PBE calculations in SIESTA 5.4.2 give the effective electron mass, effective hole mass and Poisson's ratio shown below for 18 crystals that contain zinc.

| crystal | structure | electron mass (mₑ) | hole mass (mₑ) | Poisson's ratio |
|---|---|---|---|---|
| Zn4CdSe4S | R3m | 0.10 | 0.35 | 0.3368 |
| MgZnCd2Te4 | Cm | 0.10 | 0.23 | 0.3406 |
| Zn4TeSeS2 | P3m1 | 0.13 | 0.29 | 0.3263 |
| ZnO | zinc blende | 0.15 | 0.41 | 0.3837 |
| MgZnAl4Se8 | F-43m | 0.11 | 0.60 | 0.2969 |
| MgZnO2 | R-3m | 0.26 | 1.10 | 0.2603 |
| ZnGeN2 | R-3m | 0.43 | 0.62 | 0.2604 |
| MgHf2ZnO6 | R3 | 0.44 | 1.67 | 0.2898 |
| Zn3CdO4 | P-43m | 0.09 | 0.27 | 0.3630 |
| MgZn2CdS4 | P3m1 | 0.18 | 0.55 | 0.3410 |
| ZnHgS2 | P3m1 | 0.08 | 0.21 | 0.3401 |
| Zn4SeS3 | P-43m | 0.15 | 0.34 | 0.3373 |
| MgZn2CdO4 | P3m1 | 0.17 | 0.74 | 0.3711 |
| Mg3Zn2CdSe6 | P3m1 | 0.13 | 0.47 | 0.3392 |
| MgZnO2 | P3m1 | 0.26 | 0.86 | 0.3567 |
| HfZnO3 | R3c | 0.38 | 2.36 | 0.3089 |
| MgZnRh4O8 | F-43m | 0.59 | 2.38 | 0.3651 |
| MgZnSe2 | P3m1 | 0.13 | 0.36 | 0.3321 |

Values of Poisson's ratio run from 0.2603 (MgZnO2 (R-3m)) up to 0.3837 (ZnO). In this set, the Poisson's ratio does not follow the effective hole mass in any clear way.